Table of density and volume per atom for crystals of space group I4/mmm

The table lists density and volume per atom for 8 crystals of space group I4/mmm, calculated with r2SCAN+SOC in the unnamed plane-wave code. The mean atomic mass derives from the composition alone and was not part of the calculations.

```json
[
  {"crystal": "CuAuSn", "density (g/cm³)": 11.679, "mean atomic mass (u)": 126.4, "volume per atom (Å³)": 17.97},
  {"crystal": "VRh8", "density (g/cm³)": 11.850, "mean atomic mass (u)": 97.1, "volume per atom (Å³)": 13.61},
  {"crystal": "SrCu2Ge2", "density (g/cm³)": 6.490, "mean atomic mass (u)": 72.0, "volume per atom (Å³)": 18.42},
  {"crystal": "Al6CuPt2", "density (g/cm³)": 6.817, "mean atomic mass (u)": 68.4, "volume per atom (Å³)": 16.66},
  {"crystal": "ScCu3", "density (g/cm³)": 7.049, "mean atomic mass (u)": 58.9, "volume per atom (Å³)": 13.87},
  {"crystal": "Y2Al5In", "density (g/cm³)": 4.436, "mean atomic mass (u)": 53.4, "volume per atom (Å³)": 20.01},
  {"crystal": "Sr2TiO4", "density (g/cm³)": 5.010, "mean atomic mass (u)": 41.0, "volume per atom (Å³)": 13.59},
  {"crystal": "YC2", "density (g/cm³)": 4.489, "mean atomic mass (u)": 37.6, "volume per atom (Å³)": 13.93}
]
```

Where the mean atomic mass is higher, the density is mostly higher as well. Against the trend, SrCu2Ge2, although its mean atomic mass (72.0 u) is higher than that of ScCu3 (58.9 u), has a density of 6.490 g/cm³, which is lower than the 7.049 g/cm³ of ScCu3.

That SrCu2Ge2 is less dense than ScCu3 despite heavier atoms is due to the volume per atom, which is 18.42 Å³ in SrCu2Ge2 and 13.87 Å³ in ScCu3. Y2Al5In has the lowest density in the table, at 4.436 g/cm³. The highest density, 11.850 g/cm³, is found for VRh8.